This table covers 13 crystals of space group P4/mmm. Its columns hold the elastic constant C13 and density of states near the Fermi level, which we obtain from PBEsol calculations in VASP.

| crystal | C13 (GPa) | DOS within 0.2 eV of the Fermi level (states/eV per atom) |
|---|---|---|
| Pt2WMo | 219.34 | 0.85 |
| NbCo2Rh | 189.79 | 0.86 |
| MgCu3O4 | 167.32 | 0.58 |
| Ti3Pd5 | 135.67 | 0.67 |
| NbZn | 128.54 | 0.48 |
| Mn2GaNiN | 120.02 | 0.57 |
| ZrAlC2 | 115.18 | 0.60 |
| HfVN2 | 100.56 | 0.72 |
| Zn3BN3 | 83.91 | 0.07 |
| CuPbO2 | 77.86 | 0.34 |
| LuIn2Ge | 55.54 | 0.38 |
| HgGeTeS | 25.25 | 0.26 |
| Li5TiAs2N | 22.16 | 0.15 |

The elastic constant C13 is highest for Pt2WMo and lowest for Li5TiAs2N: 219.34 GPa against 22.16 GPa. Where the elastic constant C13 is higher, the density of states near the Fermi level tends to be higher too. MgCu3O4 and HfVN2 break the tendency. The elastic constant C13 is higher for MgCu3O4 (167.32 GPa, against 100.56 GPa), while the density of states near the Fermi level is lower for MgCu3O4 (0.58 states/eV per atom, against 0.72 states/eV per atom). Another exception appears when we compare NbZn with ZrAlC2. Although NbZn shows the higher elastic constant C13 (128.54 GPa against 115.18 GPa for ZrAlC2), its density of states near the Fermi level is lower, with 0.48 states/eV per atom against 0.60 states/eV per atom.